Listed below are the maximum shift of a host atom and outward shift of the neighbours of 18 germanium vacancies in crystals that contain germanium. All values were calculated with GFN1-xTB in tblite 0.8.0.

| crystal | crystal structure | defect | max. shift of a host atom (Å) | mean outward shift of neighbours (Å) |
|---|---|---|---|---|
| GeSn | P3m1 | Ge vacancy (site 3 of 4), cell of 31 atoms | 0.759 | -0.69 |
| Ge2Sn | P3m1 | Ge vacancy (next to 4 Ge), cell of 23 atoms | 2.656 | -0.69 |
| Si4Ge5Sn | Imm2 | Ge vacancy (next to 4 Si), cell of 29 atoms | 2.305 | -0.62 |
| SiGe5Sn2 | P3m1 | Ge vacancy (site 1 of 5), −2.4% biaxial strain in the (0001) plane, cell of 31 atoms | 2.130 | -0.61 |
| Ge5Sn3 | R3m | Ge vacancy (site 4 of 5), cell of 31 atoms | 2.105 | -0.54 |
| Si5Ge8Sn3 | Cm | Ge vacancy (site 5 of 8), cell of 31 atoms | 1.995 | -0.53 |
| Si4Ge5Sn2C | Cm | Ge vacancy (site 2 of 5), cell of 23 atoms | 1.606 | -0.49 |
| SiGe3Sn2 | P3m1 | Ge vacancy (next to 1 Ge and 3 Sn), cell of 23 atoms | 0.606 | -0.42 |
| SiGe | I-4m2 | Ge vacancy (next to 2 Ge and 2 Si), −0.8% biaxial strain in the (001) plane, cell of 29 atoms | 0.518 | -0.32 |
| Ge3Sn | Pmn2_1 | Ge vacancy (site 5 of 6), cell of 31 atoms | 0.560 | -0.28 |
| Ge3C | P-4m2 | Ge vacancy (next to 4 Ge), cell of 31 atoms | 0.361 | -0.23 |
| SiGe7 | P-42m | Ge vacancy (site 1 of 3), −1.5% biaxial strain in the (001) plane, cell of 31 atoms | 0.295 | -0.17 |
| SiGe6 | R-3m | Ge vacancy (site 2 of 6), cell of 55 atoms | 0.172 | -0.16 |
| Si3Ge7 | R3m | Ge vacancy (site 5 of 7), cell of 39 atoms | 0.146 | -0.13 |
| Si5Ge3 | Pm | Ge vacancy (site 5 of 6), cell of 31 atoms | 0.234 | -0.12 |
| SiGe3 | P3m1 | Ge vacancy (next to 3 Ge and 1 Si), cell of 35 atoms | 0.134 | -0.10 |
| Si3Ge4Sn | Pmm2 | Ge vacancy (next to 4 Si), cell of 31 atoms | 0.222 | -0.10 |
| Si5Ge7 | Cm | Ge vacancy (site 2 of 7), cell of 23 atoms | 0.239 | -0.06 |

Crystals with a larger maximum shift of a host atom tend to have a smaller outward shift of the neighbours. The Ge vacancy in Si5Ge7 runs against this tendency: its maximum shift of a host atom is larger than that of the Ge vacancy in Si3Ge7 (0.239 Å vs. 0.146 Å), but its outward shift of the neighbours is larger (-0.06 Å vs. -0.13 Å). The 10 crystals that contain tin have a mean outward shift of the neighbours of -0.50 Å, the others one of -0.16 Å.